The table below covers 8 crystals of space group P2/m. Its columns give the formation energy, density of states near the Fermi level and volume per atom. None of these values was measured. They come from PBE calculations in VASP.

| crystal | formation energy (eV/atom) | DOS within 0.2 eV of the Fermi level (states/eV per atom) | volume per atom (Å³) |
|---|---|---|---|
| Ti2MnMo | -0.0533 | 1.2 | 14.621 |
| Ni4HCl | 0.1921 | 1.2 | 12.333 |
| Fe2CoPt | -0.0415 | 1.0 | 12.810 |
| Fe2CoPd | 0.0708 | 1.0 | 12.694 |
| PtW3 | 0.0992 | 0.8 | 16.093 |
| TaMo7 | -0.0500 | 0.6 | 16.073 |
| LaAlInAu3 | -0.5865 | 0.5 | 21.618 |
| LaAlGaAu3 | -0.6248 | 0.4 | 20.373 |

In most cases a higher density of states near the Fermi level goes with a smaller volume per atom. Compare Ti2MnMo with Fe2CoPd. The density of states near the Fermi level is 1.2 states/eV per atom for Ti2MnMo and 1.0 states/eV per atom for Fe2CoPd. By the tendency, you would expect the opposite of what we find: the volume per atom of Ti2MnMo is larger, 14.621 Å³ against 12.694 Å³.